# Crystals that contain scandium: calculated mean nearest-neighbour distance, effective electron mass and band gap

This table collects calculated mean nearest-neighbour distance, effective electron mass and band gap for 6 crystals that contain scandium, obtained with optB88-vdW in VASP.

```
crystal    structure  mean nearest-neighbour distance (Å)  electron mass (mₑ)  band gap (eV)
ScZnAsSe         R3m                               2.5131                 0.2          1.271
ScInN2          R-3m                               2.2823                 0.7          1.889
YScGaN3         P3m1                               2.2587                 0.4          0.898
YScAlN3         P3m1                               2.2247                 0.3          0.421
ScAgF4          R-3m                               2.1619                 0.6          2.422
Sc2TaNbO8         P2                               1.9594                 2.0          3.641
```

The values of band gap span from 3.641 eV for Sc2TaNbO8 down to 0.421 eV for YScAlN3. Crystals with a larger band gap tend to have a larger effective electron mass. The tendency does not hold for ScZnAsSe and YScGaN3. Although ScZnAsSe has a larger band gap, 1.271 eV against 0.898 eV, its effective electron mass of 0.2 mₑ is smaller than the 0.4 mₑ of YScGaN3. Crystals that contain nitrogen, 3 in number, have a mean band gap of 1.069 eV, while the rest average 2.445 eV.

Whether all of these crystals can be made is not shown by the calculations. Some exist only on paper.